The following table gives calculated bulk modulus, elastic constant C33 and transverse speed of sound for 9 crystals of space group P-3m1. The calculations used PBEsol as implemented in the unnamed plane-wave code.

```
crystal     bulk modulus (GPa)  C33 (GPa)  transverse speed of sound (km/s)
Ba2SrTi3O9                 182     343.42                               4.4
LaLuAl2O6                  172     272.06                               3.3
LuGa2InO6                  185     269.43                               3.2
Y3Mg2Al                     52     120.60                               2.9
Ta2NbGe3                   162     202.69                               2.5
Sr2MnPbO6                   63     211.95                               2.2
In3Ir2                     151     278.68                               2.1
CuAgGe2                     94     159.64                               1.9
CdAg2Au                    118     182.60                               1.5
```

LuGa2InO6 shows the highest bulk modulus in the table (185 GPa), while Y3Mg2Al shows the lowest bulk modulus (52 GPa). In most pairs of crystals, the one whose elastic constant C33 is higher also has the higher bulk modulus. One departure from the trend concerns Sr2MnPbO6 and CdAg2Au. The elastic constant C33 is 211.95 GPa for Sr2MnPbO6 and 182.60 GPa for CdAg2Au, while the bulk modulus is 63 GPa and 118 GPa respectively, so the bulk modulus of Sr2MnPbO6 is lower.

The results say nothing about whether all of these crystals can be produced, and some are purely hypothetical.